This memo covers 15 films that contain aluminium. For each one the table gives the electron affinity, ionisation energy and mean nearest-neighbour distance, calculated with r2SCAN in VASP.

| crystal | crystal structure | film | electron affinity (eV) | ionisation energy (eV) | mean nearest-neighbour distance (Å) |
|---|---|---|---|---|---|
| AlBN2(11-20) | P3m1 | 4.3 Å | 2.715 | 5.1 | 1.57 |
| AlN(10-10) | wurtzite | 13.6 Å | 2.585 | 5.8 | 1.84 |
| Al4PN3(11-20) | P3m1 | 6.5 Å | 3.133 | 5.0 | 1.88 |
| AlGa5N6(10-10) | P31m | 14.3 Å | 3.627 | 6.1 | 1.90 |
| YAlO3(11-20) | R-3c | 10.6 Å | 2.054 | 6.8 | 1.93 |
| Al2PN(100) | P-4m2 | 8.9 Å | 3.954 | 4.9 | 2.03 |
| Al2BAs3(010) | Imm2 | 17.1 Å | 3.984 | 4.8 | 2.23 |
| AlAs(110) | zinc blende | 4.1 Å | 3.595 | 6.0 | 2.38 |
| AlInP2(100) | P-4m2 | 14.0 Å | 4.251 | 5.5 | 2.42 |
| Al4GaAs5(010) | Cm | 8.0 Å | 4.097 | 5.6 | 2.43 |
| Al2GaAs3(010) | Imm2 | 18.3 Å | 4.121 | 5.4 | 2.44 |
| AlInAs2(100) | Pmn2_1 | 6.2 Å | 4.569 | 5.5 | 2.49 |
| AlGa2Sb3(11-20) | P3m1 | 4.4 Å | 3.774 | 5.1 | 2.61 |
| Al3Ga2Sb5(100) | Imm2 | 8.7 Å | 4.004 | 5.0 | 2.65 |
| AlIn2Sb3(11-20) | P3m1 | 9.1 Å | 3.838 | 4.9 | 2.74 |

No crystal in the table exceeds AlIn2Sb3(11-20) in mean nearest-neighbour distance (2.74 Å), and none falls below AlBN2(11-20) (1.57 Å). The data show a positive link between electron affinity and mean nearest-neighbour distance, although some crystals may not follow it. One exception is AlInP2(100): its electron affinity is larger than that of AlIn2Sb3(11-20) (4.251 eV against 3.838 eV), yet its mean nearest-neighbour distance is smaller (2.42 Å against 2.74 Å). Al2PN(100) and Al3Ga2Sb5(100) have nearly the same electron affinity (3.954 eV and 4.004 eV) but clearly different mean nearest-neighbour distances (2.03 Å and 2.65 Å).